For 9 crystals of space group P4_2/mnm, band gap, formation energy and maximum zone-centre phonon frequency without LO shift were calculated with PBE using the unnamed code. The results are given below.

```
crystal	band gap (eV)	formation energy (eV/atom)	max. phonon at Γ, no LO shift (cm⁻¹)
VO2	0.000	-2.34	660.30
AlW2	0.000	-0.04	457.38
V2Al	0.000	-0.19	461.83
Al2MoO6	0.863	-2.46	829.36
Ti2Sn3O10	1.714	-2.15	729.29
TiO2	1.860	-3.02	770.71
HfO2	3.902	-3.44	766.89
Li2TiF6	4.515	-3.25	673.71
SiO2	5.040	-2.59	904.16
```

Of all entries, SiO2 shows the highest maximum zone-centre phonon frequency without LO shift (904.16 cm⁻¹) and AlW2 the lowest (457.38 cm⁻¹). A higher maximum zone-centre phonon frequency without LO shift mostly goes with a larger band gap in this table. The tendency does not hold for Al2MoO6 compared with Li2TiF6. With maximum zone-centre phonon frequency without LO shift values of 829.36 cm⁻¹ and 673.71 cm⁻¹, their band gaps are 0.863 eV and 4.515 eV, so the band gap of Al2MoO6 is smaller. Averaged over the 6 entries that contain oxygen, the maximum zone-centre phonon frequency without LO shift is 776.78 cm⁻¹, compared with 530.97 cm⁻¹ for the rest. TiO2 and HfO2 have nearly the same maximum zone-centre phonon frequency without LO shift (770.71 cm⁻¹ and 766.89 cm⁻¹) but clearly different band gaps (1.860 eV and 3.902 eV). The band gaps here come from PBE, which usually gives smaller values than measurement.